### Density and volume per atom in crystals that contain niobium

Here are 7 crystals that contain niobium, each with its density and volume per atom. None of these numbers is measured. They come from PBE+D3(BJ) calculations that I ran in GPAW 26.7.0.

<table>
<tr><th>crystal</th><th>structure</th><th>density (g/cm³)</th><th>volume per atom (Å³)</th></tr>
<tr><td>NbPt3Se8</td><td>P2/m</td><td>8.7</td><td>20.8</td></tr>
<tr><td>NbBiTe3Se</td><td>Pmn2_1</td><td>7.3</td><td>28.9</td></tr>
<tr><td>NbMoSe3S</td><td>P3m1</td><td>6.4</td><td>19.7</td></tr>
<tr><td>NbMoSeS3</td><td>P3m1</td><td>5.5</td><td>18.5</td></tr>
<tr><td>Nb3WS8</td><td>P-6m2</td><td>5.4</td><td>18.4</td></tr>
<tr><td>TiNbSeS3</td><td>P3m1</td><td>4.6</td><td>19.1</td></tr>
<tr><td>Nb2O5</td><td>C2/m</td><td>4.5</td><td>14.0</td></tr>
</table>

Crystals with a larger volume per atom mostly turn out to have a higher density as well. The rule does not hold for NbBiTe3Se compared with NbPt3Se8. Its volume per atom is larger (28.9 Å³ versus 20.8 Å³), but its density is lower (7.3 g/cm³ versus 8.7 g/cm³). To get the density, take the mean atomic mass and divide it by the volume per atom. Working in u and Å³, the result times 1.6605 is the density in g/cm³. NbBiTe3Se has the largest volume per atom here (28.9 Å³), while Nb2O5 sits at the other end with 14.0 Å³.